Crystals of space group Imm2 that contain arsenic: minimum optical phonon frequency and formation energy

Listed below are 9 crystals of space group Imm2 that contain arsenic. For each, the minimum optical phonon frequency and formation energy were obtained by calculation with PBE in the unnamed plane-wave code.

```
crystal,min. optical phonon at Γ (cm⁻¹),formation energy (eV/atom)
GaIn2As3,52,-0.2662
Al5AsP4,90,-0.6042
Al2GaAs2P,95,-0.4748
In3Sb2As,40,-0.1484
Ga2InAs3,59,-0.3028
In5AsP4,49,-0.2394
Ga5AsP4,73,-0.4123
AlIn2As2N,45,-0.1325
AlIn2SbAs2,45,-0.2245
```

Of all crystals listed, Al2GaAs2P has the highest minimum optical phonon frequency (95 cm⁻¹) and In3Sb2As the lowest (40 cm⁻¹). A higher minimum optical phonon frequency goes, as a rule, with a lower formation energy.

A counterexample is provided by Al2GaAs2P and Al5AsP4. The minimum optical phonon frequency is 95 cm⁻¹ for Al2GaAs2P and 90 cm⁻¹ for Al5AsP4, so that of Al2GaAs2P is higher. The formation energy is -0.4748 eV/atom for Al2GaAs2P and -0.6042 eV/atom for Al5AsP4, so that of Al2GaAs2P is higher. The 6 crystals that contain indium have a mean minimum optical phonon frequency of 48 cm⁻¹. For the remaining crystals the mean is 86 cm⁻¹. The minimum optical phonon frequency decreases throughout the series Al5AsP4 90 cm⁻¹, Ga5AsP4 73 cm⁻¹, In5AsP4 49 cm⁻¹, whose members differ only by one element descending its group.